**Mean nearest-neighbour distance and band gap across crystals that contain sulfur**

For 6 crystals that contain sulfur, PBEsol calculations in Quantum ESPRESSO 7.5 yield the mean nearest-neighbour distance and band gap shown in the table.

```
crystal      structure  mean nearest-neighbour distance (Å)  band gap (eV)
ScCuS2            P3m1                                 2.32            0.8
ZrPbS           P4/nmm                                 2.66            0.0
Mg6ZnS7           R-3m                                 2.57            1.8
Mg2Zn2Se3S        P3m1                                 2.44            1.8
Zn5CdTeSeS4         Cm                                 2.37            0.9
Cr4CdFeS8        F-43m                                 2.35            0.0
```

In this set the mean nearest-neighbour distance does not follow the band gap in any clear way. The mean nearest-neighbour distance ranges from 2.32 Å for ScCuS2 up to 2.66 Å for ZrPbS.